Density of states near the Fermi level and Fermi velocity for crystals that contain gold

I computed density of states near the Fermi level and Fermi velocity for 18 crystals that contain gold with SCAN, using GPAW 26.7.0. The results are in the table. The structures were relaxed beforehand with PBEsol. I took the mean atomic mass from the formula, not from the calculations.

```
crystal,mean atomic mass (u),DOS within 0.2 eV of the Fermi level (states/eV per atom),mean Fermi velocity (×10⁵ m/s)
TiAu (CsCl type),122.42,0.683,4.0
CoCuAu2 (C2/m),129.10,0.416,6.4
TaAu (P4/mmm),188.96,0.576,7.1
YAu (CsCl type),142.94,0.498,7.3
Cu3Au (Cu3Au type),96.90,0.267,8.7
AuPd2Bi (Heusler),154.70,0.328,8.8
AuSbSeS (Amm2),107.44,0.228,8.9
YInAu2 (Heusler),149.42,0.392,9.1
MnAu (CsCl type),125.95,0.403,9.4
CuAu (P4/mmm),130.26,0.262,10.0
Li2GaAu (F-43m),70.14,0.279,11.0
Li2InAu (F-43m),81.42,0.287,11.2
GaAuSn (I4mm),128.47,0.413,11.3
AuSn (NiAs type),157.84,0.301,11.6
AlGaAu (half-Heusler),97.89,0.278,12.0
AgAu (P4/mmm),152.42,0.218,12.6
MgAu (CsCl type),110.64,0.260,13.8
CdAu (CsCl type),154.69,0.239,15.7
```

Crystals with a higher Fermi velocity mostly have a lower density of states near the Fermi level. GaAuSn and Cu3Au go against this. GaAuSn has the higher Fermi velocity (11.3 ×10⁵ m/s against 8.7 ×10⁵ m/s), yet its density of states near the Fermi level is higher: 0.413 states/eV per atom against 0.267 states/eV per atom.